Calculated onset of strong absorption, formation energy and median optical transition energy of crystals with the cubic perovskite structure

Calculations with r2SCAN in VASP 6.6.1 were carried out for 7 crystals with the cubic perovskite structure. The table gives the resulting onset of strong absorption, formation energy and median optical transition energy.

| crystal | onset of absorption above 10 per μm (eV) | formation energy (eV/atom) | median optical transition energy (eV) |
|---|---|---|---|
| ZrGeO3 | 2.750 | -2.19 | 4.754 |
| PbTiO3 | 3.056 | -2.56 | 5.723 |
| GeSiO3 | 3.787 | -1.82 | 6.413 |
| GdGaO3 | 4.620 | -2.78 | 8.403 |
| BaSnO3 | 5.484 | -2.50 | 9.346 |
| SrSiO3 | 7.508 | -3.02 | 12.627 |
| RbCdF3 | 6.041 | -2.71 | 14.824 |

A higher formation energy mostly goes together with a lower onset of strong absorption in this table. Not every pair follows the trend, however. GeSiO3 has a higher formation energy than ZrGeO3, with -1.82 eV/atom compared with -2.19 eV/atom, but its onset of strong absorption of 3.787 eV is higher than the 2.750 eV of ZrGeO3. The highest formation energy in the table belongs to GeSiO3 (-1.82 eV/atom), the lowest to SrSiO3 (-3.02 eV/atom).